The following mean nearest-neighbour distance, Debye temperature and bulk modulus of 9 crystals of three elements were calculated with UPET at the PET-OMat-S level.

| crystal | mean nearest-neighbour distance (Å) | elastic Debye temperature (K) | bulk modulus (GPa) |
|---|---|---|---|
| Nb5W3C8 (I4/mmm) | 2.2156 | 578 | 314.60 |
| ZrTi2N3 (Cmmm) | 2.1496 | 724 | 246.49 |
| ZnNi3Pt2 (C2/m) | 2.6031 | 321 | 198.13 |
| Al5Co2Ru3 (C2/m) | 2.5228 | 545 | 186.40 |
| Hf3Sn3N8 (R-3m) | 2.1355 | 422 | 180.35 |
| TiWSi2 (R-3m) | 2.5198 | 329 | 135.99 |
| Si10GeSn (Cm) | 2.3916 | 493 | 76.38 |
| In2Ag3Sn2 (C2/m) | 2.9691 | 163 | 47.47 |
| ZnHg2Te3 (Imm2) | 2.7494 | 156 | 34.84 |

Crystals with a higher Debye temperature mostly have a higher bulk modulus as well, though not without exception. Compare Si10GeSn with ZnNi3Pt2: the Debye temperature is 493 K against 321 K, while the bulk modulus is 76.38 GPa against 198.13 GPa, so the bulk modulus of Si10GeSn is lower despite its higher Debye temperature. The 3 crystals that contain tin have a mean bulk modulus of 101.40 GPa, the others one of 186.08 GPa. The bulk modulus ranges from 34.84 GPa for ZnHg2Te3 to 314.60 GPa for Nb5W3C8.